The table below lists the mean nearest-neighbour distance and density of 15 crystals that contain silicon, which I calculated with MACE-MPA-0 in MACE. The column with the mean atomic mass comes from the formula alone.

\begin{tabular}{lrrrr}
\hline
crystal & structure & mean atomic mass (u) & mean nearest-neighbour distance (Å) & density (g/cm³) \\
\hline
Ni2Pt2SiGe3 & Pm & 94.2 & 2.40 & 10.454 \\
Co2SiGe & P4/mmm & 54.6 & 2.41 & 8.023 \\
TiTaSi2Ge2 & C2 & 71.7 & 2.61 & 7.821 \\
CoPdSi2 & Pmn2\_1 & 55.4 & 2.32 & 6.962 \\
ZrNbSiGe & Pmm2 & 71.2 & 2.67 & 6.784 \\
Si2Sn3Pb3 & P3m1 & 129.2 & 2.74 & 6.394 \\
LaNiSi2 & Cmcm & 63.4 & 2.54 & 5.815 \\
PdSi2 & Pnnm & 54.2 & 2.41 & 5.588 \\
NiSi & rock salt & 43.4 & 2.36 & 5.470 \\
Ni3RuSi8 & R-3m & 41.8 & 2.36 & 5.004 \\
Si7Ge7SnC & R3m & 52.2 & 2.28 & 4.126 \\
Si5SnN8 & Pm & 26.5 & 1.76 & 3.830 \\
SiO2 & I4\_1/amd & 20.0 & 1.78 & 3.721 \\
Zn3Si2GeP6 & C2 & 42.6 & 2.32 & 3.544 \\
Si5Sn & P-3m1 & 43.2 & 2.42 & 3.145 \\
\hline
\end{tabular}

Of all entries, Ni2Pt2SiGe3 shows the highest density (10.454 g/cm³), while Si5Sn shows the lowest density (3.145 g/cm³). Density and mean atomic mass broadly move together. Most crystals with a higher density also have a higher mean atomic mass. Not every crystal fits. Compared with Si2Sn3Pb3, Co2SiGe has a higher density (8.023 g/cm³ versus 6.394 g/cm³) but a lower mean atomic mass (54.6 u versus 129.2 u). The volume per atom of Si2Sn3Pb3 is 33.56 Å³, while that of Co2SiGe is 11.31 Å³. This is why Si2Sn3Pb3 is less dense than Co2SiGe despite its heavier atoms. Si5SnN8 and Si5Sn are a second exception: Si5SnN8 has the higher density (3.830 g/cm³ against 3.145 g/cm³), yet its mean atomic mass of 26.5 u is lower than the 43.2 u of Si5Sn. The lower density of Si5Sn comes from the space its atoms occupy. Its volume per atom is 22.80 Å³, compared with 11.50 Å³ for Si5SnN8, and that outweighs the heavier atoms. Mean density: 4.374 g/cm³ for the 4 crystals that contain tin, 6.290 g/cm³ for the others.